### Product of resistivity and mean free path, density and Debye temperature of crystals that contain molybdenum

This page collects 15 crystals that contain molybdenum together with their product of resistivity and mean free path, density and Debye temperature, which we calculated with PBEsol using the unnamed code.

| crystal | structure | resistivity × mean free path (×10⁻¹⁶ Ω m²) | density (g/cm³) | elastic Debye temperature (K) |
|---|---|---|---|---|
| MoSiGe | F222 | 36.514 | 7.746 | 499.3 |
| NbMoSi4 | P4/mmm | 21.931 | 6.021 | 705.3 |
| Al2PtMo | P4/mmm | 11.390 | 9.914 | 355.4 |
| NbMoN2 | Pmm2 | 10.578 | 8.776 | 742.0 |
| Pt5Mo | P-62m | 9.460 | 19.761 | 268.7 |
| TaWMo2 | P2/m | 9.154 | 14.530 | 385.0 |
| Ta3Mo2 | R-3m | 8.585 | 14.712 | 320.7 |
| Ti3Ni2Mo | P4/mmm | 8.351 | 7.126 | 367.6 |
| Ti2MoCN2 | P3m1 | 8.031 | 6.659 | 819.3 |
| AlRhRuMo | P4mm | 7.861 | 9.876 | 497.6 |
| AlMo | Cmmm | 7.402 | 6.836 | 474.5 |
| NbMo | P4/mmm | 7.338 | 9.611 | 396.7 |
| TaWMo2 | Heusler | 7.322 | 14.559 | 386.5 |
| TiMo3 | P2/m | 7.170 | 9.134 | 421.8 |
| TaNbMo2 | Heusler | 6.520 | 11.857 | 358.1 |

- Crystals with a higher Debye temperature mostly have a lower density, although the trend is not strict.
- One exception to this is AlRhRuMo, which has a higher Debye temperature than Ti3Ni2Mo (497.6 K against 367.6 K), yet its density of 9.876 g/cm³ is higher than the 7.126 g/cm³ of Ti3Ni2Mo.
- Looking at the density, the values span from 6.021 g/cm³ for NbMoSi4 to 19.761 g/cm³ for Pt5Mo.
- Taken as a group, the 4 crystals that contain tantalum have a mean density of 13.915 g/cm³, the others one of 9.224 g/cm³.